## Transverse speed of sound, longitudinal speed of sound and Poisson's ratio computed for crystals that contain arsenic

Listed below are 8 crystals that contain arsenic together with their transverse speed of sound, longitudinal speed of sound and Poisson's ratio. All values were obtained from SG4 calculations performed in VASP 6.6.1.

```
crystal,transverse speed of sound (km/s),longitudinal speed of sound (km/s),Poisson's ratio
InCdAsTe (R3m),1.78,3.53,0.329
In2SbAs (P-4m2),1.96,3.71,0.306
In2SbAs (Pmm2),1.97,3.71,0.303
In2SbAs (Pmn2_1),1.97,3.71,0.303
Ga2In5As7 (R3m),2.22,4.15,0.299
AlTlAsP (R3m),2.33,4.31,0.292
Al4GaAs3P2 (I-4m2),3.42,6.14,0.275
Al4GaAs3N2 (I-4m2),3.43,6.38,0.297
```

Within the table, the longitudinal speed of sound is highest for Al4GaAs3N2, at 6.38 km/s, and lowest for InCdAsTe, at 3.53 km/s. A higher transverse speed of sound goes, for most of the crystals, with a higher longitudinal speed of sound. For the 5 crystals that contain indium, the longitudinal speed of sound averages 3.76 km/s. The other crystals average 5.61 km/s.

The data set includes crystals that exist only on paper. Whether each of them can be made is not something these calculations reveal.